The following table gathers 10 crystals of four elements, together with their formation energy and volume per atom as calculated at the LDA level in SIESTA. The mean atomic mass is included for comparison. It follows from the formula rather than from any calculation.

| crystal | structure | formation energy (eV/atom) | volume per atom (Å³) | mean atomic mass (u) |
|---|---|---|---|---|
| WSiGe2O8 | Cmm2 | -2.2429 | 9.632 | 40 |
| HfTaW2N4 | Cm | -1.4919 | 10.322 | 98 |
| ZnCdGeO4 | Imma | -1.6626 | 11.402 | 45 |
| FeRuBi2O6 | R3 | -1.4214 | 11.662 | 67 |
| HfTi2WSi4 | Pm | -0.6590 | 14.597 | 71 |
| RbY2AgF8 | P2/m | -3.7130 | 14.723 | 44 |
| NbMo3Se4S4 | Pm | -0.9836 | 18.594 | 69 |
| GaInSbP | Pmc2_1 | -0.1722 | 26.274 | 84 |
| GaIn3Se3S | P3m1 | -0.5438 | 26.473 | 85 |
| AlIn3Sb2As2 | C2 | -0.1841 | 29.260 | 96 |

If you plot the formation energy against the volume per atom, most points follow a rising trend, so a larger volume per atom usually means a higher formation energy. Not every pair follows the trend. Compare RbY2AgF8 and HfTaW2N4: the volume per atom is 14.723 Å³ for RbY2AgF8 and 10.322 Å³ for HfTaW2N4, while the formation energy is -3.7130 eV/atom and -1.4919 eV/atom, so here the formation energy is lower for the crystal whose volume per atom is larger.